## Exercise on crystals of space group Pm-3n: volumes per atom

Using UPET 0.3.1 at the PET-OMAD-S level, we computed the volumes per atom of 11 crystals of space group Pm-3n. The table collects these results. Unlike the other values, the mean atomic mass needs no calculation beyond the formula.

| crystal | volume per atom (Å³) | mean atomic mass (u) |
|---|---|---|
| Cr3Ir | 12.1 | 87.1 |
| V3Al | 13.4 | 45.0 |
| OsMo3 | 15.1 | 119.5 |
| Ga3Pt | 15.5 | 101.1 |
| W | 15.9 | 183.8 |
| Nb3As | 16.5 | 88.4 |
| Nb3Ge | 16.7 | 87.8 |
| Nb3Al | 17.0 | 76.4 |
| MgTa3 | 17.8 | 141.8 |
| Nb3Tl | 18.4 | 120.8 |
| Zr3Al | 20.5 | 75.2 |

Knowing the mean atomic mass of a crystal here tells us little about its volume per atom. No crystal in the table exceeds Zr3Al in volume per atom (20.5 Å³), and none falls below Cr3Ir (12.1 Å³). Nb3Al (76.4 u) and Zr3Al (75.2 u) are close in mean atomic mass, yet they stand well apart in volume per atom, at 17.0 Å³ and 20.5 Å³.